Point defects in crystals that contain cadmium, calculated distance to the site's neighbours and change in volume per atom

We ran LAK calculations in VASP for 10 point defects in crystals that contain cadmium and report their distance to the site's neighbours and change in volume per atom in the following table.

```
crystal,crystal structure,defect,mean distance to neighbours (Å),change in volume (%)
ZnCdO2,P3m1,"Ga-doped, cell of 36 atoms",1.88,-1.89
In2CdO4,spinel,25% Mg,2.13,-3.78
Mg3Zn2CdO6,P3m1,16.7% N,2.16,0.59
CdO,rock salt,25% In,2.41,2.19
ZnCd2SeS2,Imm2,25% In,2.64,3.10
CdTe,wurtzite,"25% Mn, +1.6% biaxial strain in the (0001) plane",2.81,-1.69
Cd3Te2Se,C222,"Ga-doped, cell of 24 atoms",2.85,-0.29
Cd4Se3S,P-43m,"Br-doped, cell of 32 atoms",2.97,2.80
CdS,zinc blende,12.5% I,3.01,7.65
Cd3SeS2,P-3m1,25% Bi,3.26,7.95
```

The largest change in volume per atom belongs to Cd3SeS2 with 25% Bi, at 7.95 %. The smallest belongs to In2CdO4 with 25% Mg, at -3.78 %. The distance to the site's neighbours and the change in volume per atom broadly follow each other in this table: where one is larger, the other is mostly larger. Compare CdTe with 25% Mn and Mg3Zn2CdO6 with 16.7% N: CdTe with 25% Mn has a larger distance to the site's neighbours, 2.81 Å against 2.16 Å, and still its change in volume per atom of -1.69 % is smaller than the 0.59 % of Mg3Zn2CdO6 with 16.7% N.